The calculated minimum direct gap, electron affinity, surface energy and ionisation energy of a set of films that contain chlorine

For each of 12 films that contain chlorine, the table gives the minimum direct gap, electron affinity, surface energy and ionisation energy, computed with PBEsol using the SIESTA 5.4.2 code.

| crystal | crystal structure | film | minimum direct gap (eV) | electron affinity (eV) | surface energy (J/m²) | ionisation energy (eV) |
|---|---|---|---|---|---|---|
| Cs2SnBrCl5(100) | I4mm | 3.7 Å | 2.769 | 3.754 | 0.17 | 6.511 |
| CsLi2Cl3(110) | Cmcm | 14.6 Å | 5.538 | 1.166 | 0.14 | 6.704 |
| Li4AgCl5(100) | I4/mmm | 3.7 Å | 3.263 | 2.660 | 0.35 | 5.922 |
| Rb2LiRhCl6(10-10) | P-3m1 | 11.9 Å | 1.669 | 3.380 | 0.17 | 5.013 |
| CaCl2(010) | Pnnm | 16.0 Å | 5.283 | 2.399 | 0.31 | 7.596 |
| AgCl(001) | rock salt | 10.9 Å | 2.174 | 4.445 | 0.23 | 5.655 |
| BaHCl(100) | P4/nmm | 4.3 Å | 4.375 | 1.084 | 0.46 | 5.247 |
| CuAgBrCl(11-20) | P3m1 | 7.9 Å | 1.357 | 4.341 | 0.09 | 5.698 |
| Na2HCl(11-20) | R-3m | 7.4 Å | 3.667 | 0.916 | 0.37 | 4.558 |
| NaCl(001) | rock salt | 8.4 Å | 5.285 | 1.268 | 0.20 | 6.553 |
| Cs2TiBr3Cl3(11-20) | R3m | 3.7 Å | 1.960 | 4.335 | 0.14 | 6.284 |
| Rb2SnCl6(111) | Fm-3m | 17.5 Å | 2.239 | 4.543 | 0.09 | 6.782 |

If the table is split in two, the 3 crystals that contain bromine average 0.13 J/m² in surface energy, while the remaining ones average 0.26 J/m². On the whole, crystals with a higher surface energy have a smaller electron affinity, though the rule is not strict. The comparison of AgCl(001) with CsLi2Cl3(110) goes against the trend. With 0.23 J/m² to 0.14 J/m², AgCl(001) has the higher surface energy, but with 4.445 eV to 1.166 eV, its electron affinity is the larger of the two.